For 6 crystals that contain indium, we calculated the band gap, effective electron mass and effective hole mass with LDA, using Quantum ESPRESSO. The results are collected in the table below.

<table>
<tr><th>crystal</th><th>structure</th><th>band gap (eV)</th><th>electron mass (mₑ)</th><th>hole mass (mₑ)</th></tr>
<tr><td>InAsO4</td><td>Cmcm</td><td>1.72</td><td>0.290</td><td>1.61</td></tr>
<tr><td>In2Se3</td><td>P6_1</td><td>0.84</td><td>0.095</td><td>0.53</td></tr>
<tr><td>AlIn2P3</td><td>Imm2</td><td>1.30</td><td>0.106</td><td>0.22</td></tr>
<tr><td>Al2InAsP2</td><td>P3m1</td><td>0.64</td><td>0.339</td><td>0.22</td></tr>
<tr><td>AlGaIn6N8</td><td>P3m1</td><td>0.41</td><td>0.060</td><td>0.18</td></tr>
<tr><td>Al2InSb2As</td><td>I-4m2</td><td>0.34</td><td>0.043</td><td>0.09</td></tr>
</table>

As a rule, though not without exceptions, the crystals with the larger effective hole masses also show the larger band gaps. Compared with AlIn2P3, In2Se3 has a larger effective hole mass (0.53 mₑ versus 0.22 mₑ) but a band gap that is smaller (0.84 eV versus 1.30 eV), contrary to the general tendency. Of all entries, InAsO4 shows the largest band gap and Al2InSb2As the smallest, at 1.72 eV and 0.34 eV respectively.